Data: volume per atom and effective hole mass of crystals of space group R3m that contain oxygen

Calculated volume per atom and effective hole mass of 17 crystals of space group R3m that contain oxygen are given below. Method: PBE. Program: the unnamed code. The mean atomic mass is not a calculated result. It follows from the formula. Densities from PBE are usually slightly low, because its volumes are slightly larger than measured.

```
crystal     volume per atom (Å³)  mean atomic mass (u)  hole mass (mₑ)
CuAg3SO                     20.6                  72.5           0.473
Cu3AgSO                     17.2                  57.8           0.671
ZrTiPb2O6                   13.9                  64.9           0.696
ZrHf2TiO8                   10.7                  52.0           0.739
ZrHf2SnO8                   11.2                  57.9           0.956
Zn2Ga2CdO6                  12.2                  43.5           0.995
ZrHf2GeO8                   10.7                  54.1           1.007
Mg2ZnCdO4                   10.7                  36.3           1.154
Zn2In2CdO6                  14.0                  51.7           1.177
BaCaTi2O6                   12.7                  36.9           1.346
ScZnTlO4                    13.6                  54.1           1.384
BaMgTi2O6                   12.9                  35.3           1.498
TiSiO4                      20.8                  23.3           1.521
ScInCdO4                    14.1                  48.0           2.377
Mg2ZnGeO4                   10.7                  31.3           2.417
MgAlInO4                    11.5                  32.9           2.708
AlInCdO4                    12.7                  45.5           2.912
```

Effective hole mass: maximum 2.912 mₑ (AlInCdO4), minimum 0.473 mₑ (CuAg3SO). The table shows a tendency toward a lower mean atomic mass in crystals with a larger effective hole mass. ScZnTlO4 and Zn2Ga2CdO6 depart from this. The effective hole mass of ScZnTlO4 is larger (1.384 mₑ against 0.995 mₑ), but its mean atomic mass is higher (54.1 u against 43.5 u). Of the crystals listed, 4 contain indium. Their mean effective hole mass is 2.293 mₑ, against 1.143 mₑ for the others.